We calculate the maximum shift of a host atom and outward shift of the neighbours of 9 point defects in crystals that contain zirconium with PBEsol, using GPAW 26.7.0, and collect the results in the table below.

| crystal | crystal structure | defect | max. shift of a host atom (Å) | mean outward shift of neighbours (Å) |
|---|---|---|---|---|
| ZrSnS4 | Imma | Sn-on-S antisite (next to 2 Sn and 1 Zr), cell of 24 atoms | 0.59 | 0.09 |
| ZrSnSe2S2 | Cc | Se vacancy (next to 2 Sn and 1 Zr), cell of 23 atoms | 0.35 | 0.15 |
| ZrHf2TiO8 | P-42m | Hf vacancy, cell of 23 atoms | 0.30 | 0.24 |
| ZrV2 | cubic Laves | Zr-on-V antisite, cell of 24 atoms | 0.13 | 0.13 |
| ZrHfN2Cl2 | – | N vacancy (next to 3 Hf and 1 Zr), sheet, cell of 23 atoms | 0.12 | 0.01 |
| ZrHfTi2O8 | Pm | Hf-on-Ti antisite (site 2 of 2), cell of 24 atoms | 0.12 | 0.06 |
| SrZrAs2 | R-3m | Zr vacancy, cell of 27 atoms | 0.09 | 0.00 |
| Zr | hcp | Zr vacancy, cell of 35 atoms | 0.04 | −0.02 |
| ZrCu4Ag | F-43m | Cu-on-Zr antisite, cell of 24 atoms | 0.03 | −0.03 |

The maximum shift of a host atom is largest for the Sn-on-S antisite in ZrSnS4, at 0.59 Å, and smallest for the Cu-on-Zr antisite in ZrCu4Ag, at 0.03 Å. You can see a tendency for the outward shift of the neighbours to be larger where the maximum shift of a host atom is larger. The tendency breaks for the Sn-on-S antisite in ZrSnS4 and the Hf vacancy in ZrHf2TiO8. With 0.59 Å against 0.30 Å, the maximum shift of a host atom of the Sn-on-S antisite in ZrSnS4 is larger, yet its outward shift of the neighbours (0.09 Å) is smaller than that of the Hf vacancy in ZrHf2TiO8 (0.24 Å).